**A survey of mean nearest-neighbour distance and minimum direct gap in sheets that contain sulfur**

The table summarizes LAK results from VASP 6.6.1 for the mean nearest-neighbour distance and minimum direct gap of 9 sheets that contain sulfur.

| crystal | mean nearest-neighbour distance (Å) | minimum direct gap (eV) |
|---|---|---|
| InS | 2.55 | 2.2 |
| Ge2SeS3 | 2.44 | 1.0 |
| Zr2TiSe3S3 | 2.54 | 1.2 |
| InGe2SbS5 | 2.69 | 1.2 |
| AlS | 2.31 | 3.6 |
| BiSbTe2S | 2.98 | 1.1 |
| GaS | 2.36 | 3.1 |
| SnSeS | 2.65 | 2.0 |
| PtS2 | 2.40 | 2.3 |

Among these crystals, BiSbTe2S has the largest mean nearest-neighbour distance at 2.98 Å, while AlS has the smallest at 2.31 Å. The minimum direct gap and the mean nearest-neighbour distance tend to run counter to each other, with a larger minimum direct gap generally accompanied by a smaller mean nearest-neighbour distance. SnSeS does not fit this tendency: its minimum direct gap is larger than that of Ge2SeS3 (2.0 eV against 1.0 eV), yet its mean nearest-neighbour distance is larger (2.65 Å against 2.44 Å).